For 13 films that contain sodium, the table gives band gap, mean nearest-neighbour distance and ionisation energy. The values come from PBEsol calculations that I run in the unnamed plane-wave code.

```
crystal          crystal structure    film  band gap (eV)  mean nearest-neighbour distance (Å)  ionisation energy (eV)
Na2Ag3Cl5(010)                C2/m   3.9 Å          2.685                                2.474                   5.677
K2NaAlF6(110)                Fm-3m  11.5 Å          5.605                                2.029                   7.488
KNa2AsO4(100)                I-42m  11.5 Å          3.282                                1.966                   6.249
ThNa2F6(10-10)               P-62m  10.4 Å          6.531                                2.266                   7.913
Na3Ag2Cl5(010)                Immm  11.0 Å          2.049                                2.710                   5.175
NaSb(001)                   P2_1/c   5.5 Å          1.197                                3.008                   3.657
Na2Be2O3(001)               P2_1/c   9.8 Å          3.129                                1.779                   4.739
NaLiCl2(11-20)                R-3m   9.4 Å          4.659                                2.507                   6.355
KNa2SbS4(001)                I-42m  11.7 Å          2.177                                2.583                   6.117
KNa2Cl3(010)                  Immm  11.8 Å          4.944                                2.843                   6.430
BaNaP(10-10)                 P-62m   6.8 Å          0.537                                2.968                   2.628
Na2In3AgS6(010)               C2/m  17.0 Å          1.135                                2.568                   4.935
Na2HfZnO4(010)                C2/m   4.7 Å          1.272                                2.038                   4.040
```

As a rule, though not a strict one, a crystal with a higher ionisation energy also has a larger band gap. Against this tendency, Na3Ag2Cl5(010) has a higher ionisation energy than Na2Be2O3(001) (5.175 eV against 4.739 eV) and yet a smaller band gap (2.049 eV against 3.129 eV).